For 9 crystals of space group P3m1 that contain oxygen, minimum optical phonon frequency and formation energy were calculated with PBE+D3(BJ) in VASP, and the table gives the results.

```json
[
  {"crystal": "ZnSnO2", "min. optical phonon at Γ (cm⁻¹)": 52.41, "formation energy (eV/atom)": -1.175},
  {"crystal": "AlBiO3", "min. optical phonon at Γ (cm⁻¹)": 88.89, "formation energy (eV/atom)": -1.783},
  {"crystal": "MgZnO2", "min. optical phonon at Γ (cm⁻¹)": 128.89, "formation energy (eV/atom)": -2.098},
  {"crystal": "ScGaO3", "min. optical phonon at Γ (cm⁻¹)": 97.09, "formation energy (eV/atom)": -2.655},
  {"crystal": "TiAlO3", "min. optical phonon at Γ (cm⁻¹)": 118.86, "formation energy (eV/atom)": -2.830},
  {"crystal": "LaAlO3", "min. optical phonon at Γ (cm⁻¹)": 109.84, "formation energy (eV/atom)": -2.843},
  {"crystal": "GdAlO3", "min. optical phonon at Γ (cm⁻¹)": 126.61, "formation energy (eV/atom)": -2.992},
  {"crystal": "YAlO3", "min. optical phonon at Γ (cm⁻¹)": 137.13, "formation energy (eV/atom)": -3.093},
  {"crystal": "YScO3", "min. optical phonon at Γ (cm⁻¹)": 155.37, "formation energy (eV/atom)": -3.567}
]
```

Broadly, minimum optical phonon frequency falls as formation energy rises. The tendency fails for MgZnO2 and LaAlO3: formation energy −2.098 eV/atom against −2.843 eV/atom, minimum optical phonon frequency 128.89 cm⁻¹ against 109.84 cm⁻¹. The crystal with the higher formation energy, MgZnO2, has the higher minimum optical phonon frequency. The formation energy is highest for ZnSnO2 and lowest for YScO3.